The table summarizes the minimum direct gaps computed for 7 crystals of space group Cmc2_1, using the LDA method as implemented in Quantum ESPRESSO. Prior to these calculations, all structures were relaxed with r2SCAN. Unlike the other quantities, the mean atomic mass is fixed by the chemical formula and requires no calculation.

```
crystal	mean atomic mass (u)	minimum direct gap (eV)
Ag2GeS3	64.09	0.57
Mg2CdSeS2	50.69	2.10
AuSi2N3	49.19	1.78
B3SbP2	36.02	0.54
Li2GeS3	30.45	2.49
B3AsP2	28.22	1.24
B3P2N	18.06	0.88
```

The largest minimum direct gap is found for Li2GeS3 (2.49 eV), the smallest for B3SbP2 (0.54 eV). The minimum direct gap and the mean atomic mass of the listed crystals do not appear to be correlated in any clear way.